### Minimum direct gaps of crystals that contain sulfur

For 12 crystals that contain sulfur, the table gives the minimum direct gaps. These values come from calculations with r2SCAN, carried out in GPAW 26.7.0. The geometry of each crystal comes from an earlier relaxation with HSE06+D3. The column for mean atomic mass is determined by the formula alone, not by the calculations.

| crystal | minimum direct gap (eV) | mean atomic mass (u) |
|---|---|---|
| CS2 (Cmce) | 3.583 | 25.4 |
| AlS (P6_3/mmc) | 2.792 | 29.5 |
| SiS2 (CdI2 type) | 2.372 | 30.7 |
| ZrS3 (P2_1/m) | 1.527 | 46.9 |
| GaS (R-3m) | 2.168 | 50.9 |
| GaS (P6_3/mmc) | 2.289 | 50.9 |
| ZrS2 (CdI2 type) | 1.974 | 51.8 |
| MoS2 (P6_3/mmc) | 1.843 | 53.4 |
| Ga2SeS (Cm) | 2.222 | 62.6 |
| InS (P6_3/mmc) | 1.298 | 73.4 |
| PdPt3S8 (R-3m) | 0.814 | 79.0 |
| PtS2 (CdI2 type) | 1.086 | 86.4 |

There is an inverse tendency here: a higher mean atomic mass usually comes with a smaller minimum direct gap. One exception is Ga2SeS compared with ZrS3. Although the mean atomic mass of Ga2SeS is higher, at 62.6 u against 46.9 u, its minimum direct gap of 2.222 eV is larger than the 1.527 eV of ZrS3.

Of all the crystals listed, CS2 has the largest minimum direct gap (3.583 eV) and PdPt3S8 the smallest (0.814 eV). With one element exchanged for its heavier group partner each time, the minimum direct gap goes down throughout: AlS 2.792 eV, GaS (P6_3/mmc) 2.289 eV, InS 1.298 eV.